# How boron-doped crystals compare in maximum gap near the Fermi level and substitution energy

Here are 12 boron-doped crystals, each with its maximum gap near the Fermi level and substitution energy. The numbers come from calculations with PBEsol, run in GPAW.

| crystal | crystal structure | defect | max. gap near the Fermi level (eV) | substitution energy (eV) |
|---|---|---|---|---|
| Ti2Pt2SiGe | R3m | B-doped, cell of 24 atoms | 0.82 | 3.121 |
| Be3Te2S | Cc | B-doped, cell of 36 atoms | 1.77 | 3.076 |
| Si5SnC6 | Cm | B-doped, cell of 24 atoms | 1.53 | 2.084 |
| SiC | P3m1 | B-doped, cell of 40 atoms | 1.12 | 2.055 |
| Ge2TeS | Cm | B-doped, cell of 36 atoms | 0.39 | 2.020 |
| Ti2Si3C5 | Cm | B-doped, cell of 30 atoms | 0.40 | 1.671 |
| Cu2HgSiSe4 | I-4 | B-doped, cell of 32 atoms | 0.22 | 1.164 |
| Si5Ge | Pmma | B-doped, cell of 48 atoms | 0.31 | 0.798 |
| Si5Ge7 | P3m1 | B-doped, cell of 36 atoms | 0.37 | 0.790 |
| Si7Ge6C | R3 | B-doped, cell of 28 atoms | 0.43 | 0.783 |
| Si4Ge5Sn | Cm | B-doped, cell of 30 atoms | 0.20 | 0.769 |
| SiGe | C2/m | B-doped, cell of 32 atoms | 0.31 | 0.665 |

Of all the crystals here, B-doped Ti2Pt2SiGe has the highest substitution energy, at 3.121 eV. B-doped SiGe has the lowest, at 0.665 eV. The substitution energy and the maximum gap near the Fermi level mostly move together. A higher substitution energy usually comes with a larger maximum gap near the Fermi level.

B-doped Cu2HgSiSe4 and B-doped Si7Ge6C break the pattern. The substitution energy of B-doped Cu2HgSiSe4, 1.164 eV, is higher than the 0.783 eV of B-doped Si7Ge6C. Even so, its maximum gap near the Fermi level is smaller: 0.22 eV against 0.43 eV. The substitution energy of B-doped Ti2Pt2SiGe is 3.121 eV, and that of B-doped Be3Te2S is 3.076 eV. These are nearly the same. The maximum gap near the Fermi level, 0.82 eV against 1.77 eV, is clearly not. Each defect is neutral. Its energy counts atoms as exchanged with the pure elements.